The table lists the mean nearest-neighbour distance and density of 20 crystals that contain aluminium, calculated with SevenNet-l3i5 in SevenNet. Unlike the other columns, the mean atomic mass was not calculated but taken from the formula.

```
crystal     structure  mean atomic mass (u)  mean nearest-neighbour distance (Å)  density (g/cm³)
AlF3        ReO3 type                 20.99                                1.817            2.906
Na4VAlO6         F222                 22.16                                2.030            3.446
ScAl3O6            Pm                 22.19                                1.764            2.453
AlFeO3            R-3                 26.16                                1.908            4.507
YAl2GaO6           R3                 30.86                                1.942            4.936
Al3GaCu4O8       C2/m                 33.30                                1.893            5.274
Al4CdSnO8        C2/m                 33.36                                1.917            4.820
LaScAl2O6      P4/mmm                 33.38                                2.013            5.356
AlCu2B2          Cmmm                 35.14                                2.009            5.606
ScAlGaInO6         R3                 35.25                                1.969            5.366
Al3Cu          I4/mmm                 36.12                                2.770            3.974
BaAl2SnO6         R32                 40.60                                2.023            5.902
AlGa4P5          Imm2                 46.07                                2.376            3.675
LaLuAl2O6      P4/mmm                 46.38                                2.022            7.341
AlCuSe2          R-3m                 62.12                                2.345            4.582
AlCoAg            R3m                 64.59                                2.540            7.183
Al3NiPtRu        P4mm                 72.63                                2.559            8.930
HfNbAlC         P-3m1                 77.60                                2.392            8.142
NaAlPb         P4/nmm                 85.72                                3.058            5.259
AlCuAgPt         Pmmm                 98.37                                2.643           11.069
```

- Across the table, the mean nearest-neighbour distance spans from 1.764 Å for ScAl3O6 up to 3.058 Å for NaAlPb.
- Crystals with a higher mean atomic mass tend to have a larger mean nearest-neighbour distance as well.
- Al4CdSnO8 and Na4VAlO6 run against this tendency. Al4CdSnO8 has the higher mean atomic mass of the two (33.36 u against 22.16 u), yet its mean nearest-neighbour distance is smaller (1.917 Å against 2.030 Å).